# Calculated shear modulus, maximum zone-centre phonon frequency without LO shift and volume per atom of crystals that contain cadmium

Using LAMMPS with Stillinger-Weber, I calculated the shear modulus, maximum zone-centre phonon frequency without LO shift and volume per atom of 15 crystals that contain cadmium, and these are the values.

| crystal | shear modulus (GPa) | max. phonon at Γ, no LO shift (cm⁻¹) | volume per atom (Å³) |
|---|---|---|---|
| ZnCd5SeS5 (P2) | 37.7 | 415.98 | 24.4 |
| Zn4CdTe4S (Imm2) | 23.8 | 415.87 | 27.5 |
| Zn2Cd2Te2SeS (P3m1) | 28.3 | 410.44 | 27.3 |
| Cd6TeS5 (P31m) | 36.5 | 375.56 | 26.2 |
| Cd4HgSe2S3 (R3m) | 33.6 | 370.36 | 26.0 |
| Cd2Hg5S7 (R3m) | 28.6 | 368.89 | 25.0 |
| CdHg3TeS3 (P3m1) | 22.2 | 359.29 | 26.9 |
| Zn5CdHg2Te8 (Pm) | 19.3 | 271.46 | 30.3 |
| ZnCdTe2 (Pmc2_1) | 20.0 | 264.88 | 31.1 |
| ZnCdHgTe3 (Cm) | 17.8 | 259.29 | 31.9 |
| Cd5HgTeSe5 (P3m1) | 25.9 | 254.23 | 28.7 |
| CdHg2Se3 (Imm2) | 22.5 | 239.83 | 28.0 |
| Cd5HgTe4Se2 (P3m1) | 21.1 | 236.60 | 31.8 |
| Cd5Te4Se (I-4) | 21.7 | 229.46 | 32.6 |
| Cd7HgTe8 (Cm) | 19.2 | 202.00 | 33.9 |

Crystals with a larger volume per atom mostly have a lower shear modulus. An exception to this tendency: Cd5HgTeSe5 has a volume per atom of 28.7 Å³, above the 26.9 Å³ of CdHg3TeS3, but its shear modulus (25.9 GPa) is higher than that of CdHg3TeS3 (22.2 GPa). The mean shear modulus is 30.1 GPa for the 7 crystals that contain sulfur and 20.9 GPa for the remaining ones. The highest shear modulus I found is that of ZnCd5SeS5 (37.7 GPa). The lowest shear modulus is that of ZnCdHgTe3 (17.8 GPa).